# Electron affinity, ionisation energy and minimum direct gap of films with (010) faces from calculation

This table holds calculated values, not measured ones: the electron affinity, ionisation energy and minimum direct gap of 11 films with (010) faces, obtained with PBE in CP2K. The crystal structures used here had already been relaxed with PBEsol.

| crystal | crystal structure | film | electron affinity (eV) | ionisation energy (eV) | minimum direct gap (eV) |
|---|---|---|---|---|---|
| Li4BrCl3(010) | C2/m | 3.6 Å | 1.97 | 7.033 | 5.1 |
| Ca2SnO4(010) | Pbam | 14.5 Å | 2.30 | 5.048 | 2.8 |
| CaC2(010) | C2/c | 4.1 Å | 2.49 | 5.899 | 3.5 |
| LaSbO4(010) | Pbcn | 6.5 Å | 2.62 | 5.241 | 2.6 |
| Pb2Bi2Te5(010) | Cm | 6.3 Å | 3.21 | 4.189 | 1.0 |
| YIn2Cu3O6(010) | C2/m | 15.2 Å | 3.77 | 4.532 | 0.8 |
| Mg2SnO4(010) | Pbam | 9.8 Å | 3.83 | 6.796 | 3.0 |
| Ag2GeS3(010) | Cmc2_1 | 3.5 Å | 3.88 | 5.413 | 1.5 |
| AlGaB2N4(010) | Cm | 4.2 Å | 3.93 | 5.457 | 1.5 |
| Si3GeCl(010) | – | 13 Å, H-capped, Cl at the surface | 5.10 | 5.766 | 0.8 |
| Ag2O3(010) | Fdd2 | 12.8 Å | 6.66 | 6.856 | 0.3 |

The largest minimum direct gap in the table belongs to Li4BrCl3(010), at 5.1 eV, and the smallest to Ag2O3(010), at 0.3 eV. On the whole, the minimum direct gap is smaller where the electron affinity is larger, though not in every case. AlGaB2N4(010) and YIn2Cu3O6(010) go against this: with 3.93 eV against 3.77 eV, AlGaB2N4(010) has the larger electron affinity, while its minimum direct gap (1.5 eV) is larger than that of YIn2Cu3O6(010) (0.8 eV). In electron affinity, YIn2Cu3O6(010) and Mg2SnO4(010) are nearly twins (3.77 eV and 3.83 eV). In minimum direct gap they are not, with 0.8 eV for YIn2Cu3O6(010) and 3.0 eV for Mg2SnO4(010).